## Minimum direct gap and electron affinity calculated for films with (100) faces

For 12 films with (100) faces, the minimum direct gap and electron affinity were computed at the revPBE level with GPAW. The results are collected in the table. The crystal structures were relaxed beforehand with PBEsol.

| crystal | crystal structure | film | minimum direct gap (eV) | electron affinity (eV) |
|---|---|---|---|---|
| SrBrF(100) | P4/nmm | 6.3 Å | 3.872 | 1.51 |
| HfO2(100) | – | 7 Å, O at the surface | 3.703 | 2.08 |
| TiO2(100) | P4_2/mnm | 4.6 Å | 3.245 | 4.58 |
| ZrTiO4(100) | C2/m | 12.1 Å | 3.063 | 4.25 |
| SiO2(100) | Pna2_1 | 10.2 Å | 2.525 | 4.26 |
| Li3Al2GaO6(100) | C2/m | 8.7 Å | 2.511 | 2.36 |
| Ga2O3(100) | C2/m | 6.0 Å | 2.357 | 4.57 |
| BaSrTiO4(100) | I4mm | 9.8 Å | 2.069 | 1.79 |
| GaIn2AsP2(100) | Imm2 | 8.2 Å | 1.311 | 3.78 |
| AlGaS3(100) | C2/m | 15.1 Å | 1.161 | 5.13 |
| Si3GeSn2(100) | Imm2 | 8.2 Å, H-capped | 0.951 | 3.50 |
| LaBiSe2O(100) | P4/nmm | 8.2 Å | 0.815 | 4.02 |

Of all entries, the minimum direct gap is largest for SrBrF(100) (3.872 eV) and smallest for LaBiSe2O(100) (0.815 eV). Within this set of crystals, the minimum direct gap shows no evident dependence on the electron affinity.